Calculated band gap and density for crystals of space group P1

Scope: 8 crystals of space group P1. Quantities: band gap and density. All were calculated with PBE in VASP 6.6.1. Measured volumes are usually slightly smaller than those from PBE. The calculated densities are then slightly too low.

| crystal | band gap (eV) | density (g/cm³) |
|---|---|---|
| AlGaIn3Sb5 | 0.00 | 5.150 |
| AlGa2InSb4 | 0.00 | 5.038 |
| Si10GeSnC8 | 0.00 | 3.668 |
| Al3InAs2P2 | 1.52 | 3.609 |
| CsSrBr3 | 4.17 | 3.490 |
| Ca4Zr4S7O5 | 2.05 | 3.467 |
| Al3Ga3AsP5 | 1.53 | 3.378 |
| HfTiSi2O8 | 4.21 | 2.904 |

The 3 crystals that contain indium have a mean band gap of 0.51 eV. The others average 2.39 eV. In most cases, a larger band gap goes with a lower density. CsSrBr3 and Al3Ga3AsP5 go against this. CsSrBr3 has the larger band gap (4.17 eV against 1.53 eV), yet its density is higher: 3.490 g/cm³ against 3.378 g/cm³.